The table below lists the band gap, electron affinity and ionisation energy of 9 films that contain arsenic. All values were calculated with HSE06 in VASP 6.6.1. For the relaxation of the crystal structures, which was done before these calculations, PBEsol had been used.

```
crystal           crystal structure                     film  band gap (eV)  electron affinity (eV)  ionisation energy (eV)
Al2GaAs3(100)                 I-4m2                    6.0 Å           0.85                   4.827                     5.7
KSn2AsBr2(11-20)              P-6m2                    8.3 Å           0.94                   3.320                     4.3
InAs(110)                         –  11 Å, As at the surface           1.31                   3.928                     5.2
Al3Sb2As(11-20)                P3m1                    8.5 Å           1.39                   4.038                     5.4
Al5SbAs4(100)                 I-4m2                    8.2 Å           1.42                   4.034                     5.4
GaIn4As4P(100)                I-4m2                    8.4 Å           1.61                   3.710                     5.3
AlAs(110)               zinc blende                   18.1 Å           1.62                   4.195                     5.8
In2AsP(11-20)                   R3m                    8.4 Å           1.78                   3.657                     5.4
Al3As2P(100)                  I-4m2                    7.9 Å           1.86                   4.083                     5.9
```

In general, the electron affinity tends to be larger where the ionisation energy is higher. This is a tendency, not a strict rule. The trend does not hold everywhere. Compared with InAs(110), In2AsP(11-20) has a higher ionisation energy (5.4 eV against 5.2 eV), but its electron affinity is smaller (3.657 eV against 3.928 eV).

Of all crystals in the table, Al3As2P(100) has the highest ionisation energy, 5.9 eV, while KSn2AsBr2(11-20) has the lowest ionisation energy, 4.3 eV. If only the 5 crystals that contain aluminium are considered, a mean ionisation energy of 5.6 eV is obtained, compared with 5.0 eV for the remaining crystals.